### A table of elastic constant C11 and shear modulus for crystals that contain nickel

Below are the elastic constant C11 and shear modulus of 10 crystals that contain nickel, obtained from r2SCAN calculations in the unnamed plane-wave code. The mean atomic mass is independent of the calculations, being determined by the formula.

| crystal | structure | C11 (GPa) | mean atomic mass (u) | shear modulus (GPa) |
|---|---|---|---|---|
| Ti6AlNi | Pm-3 | 204.1 | 46.6 | 34.10 |
| CoNi2IrSi8 | R-3m | 284.2 | 49.4 | 72.30 |
| LiNi8 | I4/mmm | 320.1 | 52.9 | 90.08 |
| GaNi5P | P4/mmm | 314.4 | 56.3 | 99.72 |
| Ni7Cu | Fm-3m | 290.2 | 59.3 | 98.75 |
| CaCoNiGe2 | I-4m2 | 184.9 | 60.6 | 56.96 |
| ZrNiGe | half-Heusler | 268.6 | 74.2 | 88.13 |
| SrNiBr6 | R-3m | 12.5 | 78.2 | 6.85 |
| Hf2Ni3S2 | R-3m | 205.6 | 85.3 | 62.37 |
| NbNiMo2 | Heusler | 246.0 | 85.9 | 46.14 |

Ordered by elastic constant C11, the crystals fall roughly into the same order of shear modulus. Ti6AlNi is an exception: its elastic constant C11 is higher than that of CaCoNiGe2 (204.1 GPa against 184.9 GPa), yet its shear modulus is lower (34.10 GPa against 56.96 GPa). At the top of the shear modulus scale stands GaNi5P with 99.72 GPa, at the bottom SrNiBr6 with 6.85 GPa.